Mean nearest-neighbour distance and minimum direct gap of films that contain magnesium, calculated values

This entry collects the mean nearest-neighbour distance and minimum direct gap of 11 films that contain magnesium. The values are results of PBEsol calculations performed with the unnamed plane-wave code.

| crystal | crystal structure | film | mean nearest-neighbour distance (Å) | minimum direct gap (eV) |
|---|---|---|---|---|
| MgO(110) | – | 10 Å, Mg at the surface | 2.05 | 2.1 |
| Mg4Se3S(11-20) | P-6m2 | 4.5 Å | 2.51 | 2.7 |
| Mg2TeS(11-20) | P3m1 | 6.4 Å | 2.52 | 2.6 |
| MgGeO3(10-11) | R-3 | 4.1 Å | 1.90 | 3.0 |
| MgSn2Pb2Se5(100) | Imm2 | 8.3 Å | 2.72 | 0.8 |
| Mg2SnS3(010) | Immm | 11.0 Å | 2.58 | 1.9 |
| MgZnO2(10-10) | R-3m | 3.5 Å | 1.98 | 1.5 |
| MgZn4O5(110) | I4/mmm | 4.3 Å | 2.11 | 1.7 |
| MgGa2SiN4(100) | I-42m | 11.4 Å | 1.82 | 0.2 |
| MgNiO3(0001) | R-3 | 9.0 Å | 1.88 | 1.3 |
| Mg5Zn10Te9S6(100) | – | 11 Å, S at the surface | 2.47 | 1.3 |

The minimum direct gap ranges from 0.2 eV for MgGa2SiN4(100) to 3.0 eV for MgGeO3(10-11). Within this set of crystals, the mean nearest-neighbour distance shows no evident dependence on the minimum direct gap.